### Results for crystals that contain oxygen: density, net spin moment per atom, effective hole mass and volume per atom

The table lists the density, net spin moment per atom, effective hole mass and volume per atom of 7 crystals that contain oxygen, calculated with r2SCAN in VASP 6.6.1.

| crystal | structure | density (g/cm³) | net moment per atom (μB) | hole mass (mₑ) | volume per atom (Å³) |
|---|---|---|---|---|---|
| MnGeO3 | R-3 | 5.585 | 0.000 | 2.521 | 10.441 |
| Mn2CdO4 | I4_1/a | 5.680 | 1.143 | 1.771 | 11.957 |
| Sr2MnO4 | I4/mmm | 5.443 | 0.000 | 2.244 | 12.822 |
| BaMnO3 | R3m | 6.182 | 0.200 | 2.875 | 12.907 |
| ScFeBi2O6 | R-3 | 7.749 | 0.500 | 1.593 | 13.174 |
| TiFeBi2O6 | Amm2 | 7.158 | 0.400 | 2.349 | 14.329 |
| LaGdO3 | P3m1 | 7.478 | 1.400 | 1.281 | 15.284 |

Crystals with a larger effective hole mass mostly had a smaller net spin moment per atom. One exception was BaMnO3: its effective hole mass was larger than that of Sr2MnO4 (2.875 mₑ against 2.244 mₑ), yet its net spin moment per atom was larger (0.200 μB against 0.000 μB).